**Calculated density of states near the Fermi level and degree of spin polarisation near the Fermi level of crystals that contain chromium**

Listed below are the density of states near the Fermi level and degree of spin polarisation near the Fermi level of 9 crystals that contain chromium, as calculated with revTPSS using VASP. All calculations were performed on structures previously relaxed with PBEsol. The mean atomic mass depends only on the chemical formula and is therefore not a result of the calculations. The calculations do not establish that each of these crystals can be made, and several are known only as hypothetical structures.

```
crystal            DOS within 0.2 eV of the Fermi level (states/eV per atom)  degree of spin polarisation (%)  mean atomic mass (u)
Cr3PtTe3Se (P3m1)                                                       0.53                               50                   102
Cr3Fe3Sn2 (P-6m2)                                                       0.66                               27                    70
HfCrC2 (P4/mmm)                                                         0.54                               63                    64
Cr2Cu2AsP (P4mm)                                                        0.40                                1                    56
Cr4AlSnC2 (P-6m2)                                                       0.88                               15                    47
NbCrN2 (P4/mmm)                                                         0.44                                0                    43
NbCrCN (R3m)                                                            0.26                               37                    43
ZrCrCN (P4/mmm)                                                         0.35                               48                    42
Li2CrO2 (P-3m1)                                                         0.27                               50                    20
```

For the crystals in the table, the density of states near the Fermi level gives no clear indication of the degree of spin polarisation near the Fermi level. The highest degree of spin polarisation near the Fermi level in the table is found for HfCrC2, at 63 %, and the lowest for NbCrN2, at 0 %.